## How crystals of three elements compare in band gaps

None of the numbers below were measured. The band gaps of these 6 crystals of three elements were calculated with PBE+D4 in VASP 6.6.1. These calculations start from structures that had already been relaxed with another method, PBE. The average atomic mass comes from the chemical formula rather than from the calculations.

```
crystal  structure  mean atomic mass (u)  band gap (eV)
H4NF        P6_3mc                   6.2            5.9
Al2InN3     Cmc2_1                  35.1            2.2
BaClF       P4/nmm                  63.9            5.4
BaSrO2      P4/mmm                  64.2            2.3
MgCdSe2       P3m1                  73.7            1.3
CdCuAg        Cmcm                  94.6            0.0
```

The mean atomic mass generally moves against the band gap. Crystals with a larger band gap mostly show a lower mean atomic mass, even if not all of them do. BaClF and Al2InN3 go against this trend. BaClF has the larger band gap (5.4 eV against 2.2 eV), yet its mean atomic mass is higher, at 63.9 u against 35.1 u.